# Maximum zone-centre phonon frequency without LO shift, band gap, shear modulus and minimum optical phonon frequency of crystals that contain lead

The table lists the maximum zone-centre phonon frequency without LO shift, band gap, shear modulus and minimum optical phonon frequency of 6 crystals that contain lead, calculated with BEEF-vdW in VASP.

```
crystal    structure  max. phonon at Γ, no LO shift (cm⁻¹)  band gap (eV)  shear modulus (GPa)  min. optical phonon at Γ (cm⁻¹)
MgSnPbTe3       P3m1                                   189           0.27                20.96                            35.69
Sr2PbO4       I4/mmm                                   582           1.18                48.63                           -55.81
NbAlPb2O6      Fm-3m                                   768           2.67                86.89                            45.70
FeCo2Pb      Heusler                                   189           0.00                42.14                           142.97
Fe2CoPb        F-43m                                   205           0.00                38.13                           146.32
MgSnPbS3        P3m1                                   274           0.44                29.64                            43.29
```

There is a tendency for the band gap to be larger where the maximum zone-centre phonon frequency without LO shift is higher. The tendency does not hold for Fe2CoPb and MgSnPbTe3. Although Fe2CoPb has a higher maximum zone-centre phonon frequency without LO shift, 205 cm⁻¹ compared with 189 cm⁻¹, its band gap of 0.00 eV is smaller than the 0.27 eV of MgSnPbTe3. In the table, imaginary phonon frequencies are listed as negative values. Their presence means that the structure is unstable in the given arrangement.